### Crystals that contain manganese: maximum atomic spin moment, density and volume per atom

PBE calculations in GPAW supply the maximum atomic spin moment, density and volume per atom for the 7 crystals that contain manganese of this table.

```
crystal      structure  max. spin moment of an atom (μB)  density (g/cm³)  volume per atom (Å³)
SrScMnFeO6          R3                               3.8              4.9                 11.40
TiMnPb2O6       P4/mmm                               2.7              8.4                 12.10
CaMnCo10        P6/mmm                               3.8              7.1                 13.31
Mn3Fe2RuAs3       Amm2                               3.2              8.1                 13.70
Mn2NiPt         I4/mmm                               3.6             10.8                 13.93
MnSe              R-3m                               4.1              5.7                 19.61
MnSe             I-4m2                               4.0              4.5                 24.47
```

The highest density is found for Mn2NiPt and the lowest for MnSe (I-4m2), with 10.8 g/cm³ and 4.5 g/cm³. A larger maximum atomic spin moment mostly goes with a lower density. Compared with TiMnPb2O6, Mn2NiPt has the larger maximum atomic spin moment (3.6 μB against 2.7 μB) and still the higher density (10.8 g/cm³ against 8.4 g/cm³). Calculations of this kind do not show whether all of these crystals can be made, and some exist only on paper.